Below are mean nearest-neighbour distance and minimum direct gap of 11 crystals that contain calcium, calculated with r2SCAN using VASP.

```
crystal	structure	mean nearest-neighbour distance (Å)	minimum direct gap (eV)
CaTe	rock salt	3.19	3.060
CsCaCl3	cubic perovskite	2.93	6.384
Ca2TeSe	R3m	2.90	3.061
Ca6P3Br2Cl	P31m	2.83	2.515
CaZn2As2	P-3m1	2.61	0.859
SrCa2PN	P4/mmm	2.60	0.714
Ca3MgO4	Cmmm	2.30	4.519
BaCaZr2O6	Fm-3m	2.25	3.793
Ca2ScSbO6	P4/mmm	2.10	2.223
CaSnO3	Amm2	2.09	3.182
CaC2	rutile	1.66	2.812
```

No clear trend links mean nearest-neighbour distance to minimum direct gap in this set. CsCaCl3 and Ca2TeSe match closely in mean nearest-neighbour distance (2.93 Å, 2.90 Å) and still differ clearly in minimum direct gap (6.384 eV, 3.061 eV).